**Table: densities of states near the Fermi level for crystals that contain germanium**

In this table you will find 16 crystals that contain germanium. I computed their densities of states near the Fermi level with PBEsol, running GPAW. The crystal structures had been relaxed beforehand with a different method, PBE. I have included the mean atomic mass, but it was not calculated in the same sense as the other columns. It comes from the formula alone.

| crystal | structure | mean atomic mass (u) | DOS within 0.2 eV of the Fermi level (states/eV per atom) |
|---|---|---|---|
| SiGe2Sn3 | P3m1 | 88.2 | 0.14 |
| Ge2SnPb3 | P3m1 | 147.6 | 0.20 |
| Cu7SiGe | P3m1 | 60.6 | 0.25 |
| NiPt5SiGe2 | Pm | 134.2 | 0.26 |
| NiPdSiGe | Pmn2_1 | 66.5 | 0.28 |
| Ni3PdSi2Ge2 | Pm | 60.5 | 0.31 |
| CoNiSiGe | Pmn2_1 | 54.6 | 0.39 |
| Pt5IrSiGe2 | Pm | 149.0 | 0.43 |
| ZrTaGe2 | Pmmm | 104.4 | 0.52 |
| CoRuSiGe | P4mm | 65.2 | 0.55 |
| TiPt3Si3Ge | Pm | 98.7 | 0.56 |
| GaGeBiTe4 | I-4m2 | 123.1 | 0.56 |
| YCoGe5 | P4/mmm | 73.0 | 0.60 |
| LaCo2SiGe | I4mm | 71.5 | 0.83 |
| Cs3NbAl2Ge3 | P-62m | 84.8 | 0.84 |
| Co2NiSiGe | P-6m2 | 55.5 | 0.90 |

Of the crystals in the table, Co2NiSiGe has the highest density of states near the Fermi level (0.90 states/eV per atom) and SiGe2Sn3 the lowest (0.14 states/eV per atom). If there is a connection between density of states near the Fermi level and mean atomic mass in these crystals, the table does not show it clearly. A near match in density of states near the Fermi level, 0.55 states/eV per atom for CoRuSiGe and 0.56 states/eV per atom for GaGeBiTe4, does not carry over to the mean atomic mass, which is 65.2 u and 123.1 u. The mean density of states near the Fermi level is 0.65 states/eV per atom for the 5 crystals that contain cobalt and 0.40 states/eV per atom for all others.